# Overview of the calculated density of states near the Fermi level and work function of films that contain gold

The table reports density of states near the Fermi level and work function for 11 films that contain gold. These values were not measured but calculated, with PBE in VASP 6.6.1. The calculations were carried out on structures that had already been relaxed with PBEsol.

```
crystal             crystal structure                    film  DOS within 0.2 eV of the Fermi level (states/eV per atom)  work function (eV)
Hf2Au(110)                          –  9 Å, Au at the surface                                                       1.33                 3.9
Ti2AuPt(110)                   P4/mmm                   8.0 Å                                                       1.13                 4.1
Ti3Au2Pt(110)                       –  7 Å, Pt at the surface                                                       1.11                 4.1
Ni6Cu2AuSn3(10-10)              P-3m1                   3.6 Å                                                       0.63                 4.4
LaAl3Au(100)                     I4mm                   6.5 Å                                                       0.60                 3.9
Ba2AuPtAs2(11-20)               P-6m2                   8.8 Å                                                       0.59                 3.4
CuAuBi(100)                    P4/nmm                   6.3 Å                                                       0.56                 4.4
In2AuSb3(010)                    Imm2                  14.0 Å                                                       0.40                 4.6
AgAu3Pd(100)                        –  8 Å, Ag at the surface                                                       0.37                 4.5
CuAu2(110)                          –  9 Å, Cu at the surface                                                       0.32                 4.5
AlAu2(001)                     I4/mmm                  13.1 Å                                                       0.27                 4.8
```

The highest density of states near the Fermi level in the table is found for Hf2Au(110) (1.33 states/eV per atom), and the lowest density of states near the Fermi level for AlAu2(001) (0.27 states/eV per atom). In most cases, the density of states near the Fermi level is lower where the work function is larger. Counter to the trend, Ti2AuPt(110) shows a density of states near the Fermi level of 1.13 states/eV per atom, which is higher than the 0.59 states/eV per atom found for Ba2AuPtAs2(11-20), even though Ti2AuPt(110) has the larger work function (4.1 eV against 3.4 eV). A mean density of states near the Fermi level of 0.94 states/eV per atom is obtained for the 3 crystals that contain platinum, and one of 0.56 states/eV per atom for the rest.